Here we have 11 point defects in crystals that contain selenium, and for each one the distance to the site's neighbours, substitution energy and change in volume per atom were calculated with LDA, using CP2K.

| crystal | crystal structure | defect | mean distance to neighbours (Å) | substitution energy (eV) | change in volume (%) |
|---|---|---|---|---|---|
| GaIn3Te2Se2 | P3m1 | Al-doped, cell of 32 atoms | 2.5098 | -0.334 | -0.9 |
| Cd3TeSe2 | P3m1 | S-doped, cell of 54 atoms | 2.5562 | -0.185 | -0.4 |
| MoSeS | P-3m1 | As-doped, cell of 36 atoms | 2.5092 | 1.898 | -0.2 |
| GaSe | P-6m2 | Cd-doped, cell of 32 atoms | 2.5542 | 1.119 | 0.0 |
| Mo2TeSe2S | P3m1 | Bi-doped, +1.6% biaxial strain in the (0001) plane, cell of 24 atoms | 2.8516 | 1.278 | 0.1 |
| TiSnSeS3 | P3m1 | Zr-doped, cell of 24 atoms | 2.5284 | -3.077 | 0.1 |
| Se | P3_121 | Sb-doped, cell of 27 atoms | 2.6540 | 0.000 | 0.2 |
| TiSn3Se8 | P-3m1 | Sb-doped, cell of 36 atoms | 2.7390 | 0.691 | 0.2 |
| Al8Se7S | Pm | Sb-doped, cell of 32 atoms | 2.6020 | 2.612 | 0.8 |
| Bi2Se | P-3m1 | Te-doped, cell of 36 atoms | 3.1966 | 0.275 | 1.0 |
| MoSnSe4 | P-6m2 | I-doped, cell of 24 atoms | 2.7796 | 0.503 | 2.6 |

Te-doped Bi2Se comes out with the largest distance to the site's neighbours in the table, 3.1966 Å, while As-doped MoSeS has the smallest, 2.5092 Å. There is a tendency here: where the distance to the site's neighbours is larger, the change in volume per atom is usually larger too. Compare Bi-doped Mo2TeSe2S with Sb-doped Al8Se7S. The distance to the site's neighbours is larger for Bi-doped Mo2TeSe2S (2.8516 Å against 2.6020 Å), but the change in volume per atom of Bi-doped Mo2TeSe2S is smaller (0.1 % against 0.8 %). All the defects are neutral, with energies taken for atoms exchanged with the pure elements.